### Density of states near the Fermi level and maximum atomic spin moment across point defects in crystals that contain iron

Table entries give the density of states near the Fermi level and maximum atomic spin moment for 10 point defects in crystals that contain iron. These values come from PBE calculations carried out in VASP.

```
crystal	crystal structure	defect	DOS within 0.4 eV of the Fermi level (states/eV per atom)	max. spin moment of an atom (μB)
SrFeO2	P4/mmm	12.5% P	0.553	3.16
Fe3Ni2	P4/mmm	12.5% Pt	0.833	2.70
FeNi3	Cu3Au type	B interstitial, cell of 33 atoms	0.881	2.94
Fe2CoNi3Pt2	C2/m	12.5% Zn	0.891	2.94
HfFe2	cubic Laves	25% Mn	0.892	1.92
Mn3Fe3Ge2	Amm2	8.33% Co	0.927	2.04
Fe6Co5Ni	Pmmm	20% Zn	0.942	2.76
Fe5Co2	Fmmm	25% Pt, +1.2% biaxial strain in the (001) plane	0.974	2.70
AlFe3	Fm-3m	Mn-doped, cell of 32 atoms	1.022	2.37
Fe2Ni3	R-3m	4.76% Mn	1.181	3.31
```

No clear trend connects the maximum atomic spin moment with the density of states near the Fermi level here. The density of states near the Fermi level ranges from 0.553 states/eV per atom for SrFeO2 with 12.5% P to 1.181 states/eV per atom for Fe2Ni3 with 4.76% Mn.